Calculated values of density and lattice parameter a for 6 crystals of the CsCl type that contain tungsten follow. Method: LDA, program: GPAW 26.7.0. The column of mean atomic mass was taken from the formulas, not computed.

<table>
<tr><th>crystal</th><th>density (g/cm³)</th><th>mean atomic mass (u)</th><th>a (Å)</th></tr>
<tr><td>AuW</td><td>19.6</td><td>190</td><td>3.181</td></tr>
<tr><td>ReW</td><td>20.7</td><td>185</td><td>3.097</td></tr>
<tr><td>HfW</td><td>17.2</td><td>181</td><td>3.267</td></tr>
<tr><td>WMo</td><td>15.3</td><td>140</td><td>3.119</td></tr>
<tr><td>NbW</td><td>14.3</td><td>138</td><td>3.180</td></tr>
<tr><td>WSi</td><td>12.9</td><td>106</td><td>3.014</td></tr>
</table>

The mean atomic mass and the density tend to increase together across the table. Compare AuW with ReW: mean atomic mass 190 u and 185 u, density 19.6 g/cm³ and 20.7 g/cm³. Here the higher mean atomic mass comes with the lower density. AuW has the heavier atoms but is the less dense of the two. Its atoms take up more room: 16.1 Å³ per atom against 14.9 Å³ for ReW. Density is mean atomic mass over volume per atom, so the larger volume outweighs the extra mass. ReW has the highest density in the table, 20.7 g/cm³, and WSi the lowest, 12.9 g/cm³.